## Films with (101) faces: work function and density of states near the Fermi level

Below are the work function and density of states near the Fermi level of 10 films with (101) faces, each obtained from a PBEsol calculation in VASP.

```
crystal,crystal structure,film,work function (eV),DOS within 0.2 eV of the Fermi level (states/eV per atom)
TiH2(101),I4/mmm,12.6 Å,4.242,0.51
Ni2B(101),I4/mcm,4.8 Å,5.067,0.52
TiSb2(101),–,"11 Å, Sb at the surface",4.258,0.63
RhPb2(101),I4/mcm,11.0 Å,4.085,0.63
W2B(101),I4/mcm,3.6 Å,4.160,0.70
Ti2Pd(101),–,"12 Å, Ti at the surface",3.359,1.00
KNi2Se2(101),I4/mmm,11.1 Å,4.283,1.08
Zr4AuP(101),P4/mcc,6.2 Å,3.570,1.16
Zr2Fe(101),I4/mcm,4.2 Å,3.672,1.25
Th2Al(101),–,"11 Å, Th at the surface",3.316,1.26
```

Ni2B(101) has the largest work function in the table (5.067 eV), and Th2Al(101) has the smallest work function (3.316 eV). A larger work function mostly goes with a lower density of states near the Fermi level in this table.

KNi2Se2(101) has a larger work function than RhPb2(101) (4.283 eV against 4.085 eV). Its density of states near the Fermi level is nevertheless higher: 1.08 states/eV per atom against 0.63 states/eV per atom. Zr2Fe(101) compared with Ti2Pd(101) is an exception too. Although the work function of Zr2Fe(101) is larger (3.672 eV against 3.359 eV), its density of states near the Fermi level is higher: 1.25 states/eV per atom against 1.00 states/eV per atom.